**Computed mean nearest-neighbour distance and density of crystals of space group P6_3/mmc**

For 12 crystals of space group P6_3/mmc, the mean nearest-neighbour distance and density were computed at the PET-OMat-S level with UPET 0.3.1. The values are given in the table. The mean atomic mass in the table was obtained directly from the formula and not from the calculations.

| crystal | mean atomic mass (u) | mean nearest-neighbour distance (Å) | density (g/cm³) |
|---|---|---|---|
| YAuO2 | 79.47 | 2.098 | 7.84 |
| Al3Ag | 47.20 | 2.663 | 4.25 |
| MnGaPt | 106.58 | 2.595 | 11.73 |
| Au2Pt | 196.34 | 2.720 | 18.71 |
| Ti3Al3C5 | 25.87 | 2.058 | 3.99 |
| CoPd3 | 94.55 | 2.697 | 10.89 |
| Nb3C2 | 60.55 | 2.183 | 7.36 |
| GeO2 | 34.88 | 1.729 | 2.73 |
| CaPb2 | 151.49 | 3.351 | 7.66 |
| CsTiBr3 | 84.10 | 2.912 | 4.18 |
| Cu3P | 55.40 | 2.332 | 7.22 |
| Ag3Au | 130.15 | 2.933 | 12.10 |

The extremes of the density were 18.71 g/cm³ for Au2Pt and 2.73 g/cm³ for GeO2. The density tended to rise with the mean atomic mass. Against this tendency, the mean atomic mass of CaPb2 (151.49 u) exceeded that of MnGaPt (106.58 u), while the density of CaPb2, at 7.66 g/cm³, was lower than that of MnGaPt, at 11.73 g/cm³. CaPb2 had heavier atoms than MnGaPt but was nevertheless less dense. The reason was the volume per atom, which was 32.847 Å³ for CaPb2 and 15.084 Å³ for MnGaPt. Density being mean atomic mass over volume per atom, the larger volume outweighed the heavier atoms. CsTiBr3 and Nb3C2 also departed from the trend. Although the mean atomic mass of CsTiBr3 (84.10 u) was higher than that of Nb3C2 (60.55 u), the density of CsTiBr3 was lower, at 4.18 g/cm³ compared with 7.36 g/cm³. Although its atoms were heavier, CsTiBr3 was the less dense of the two, because they took up more room (33.413 Å³ per atom against 13.665 Å³ for Nb3C2). Since density is the mean atomic mass divided by the volume per atom, this accounted for the difference.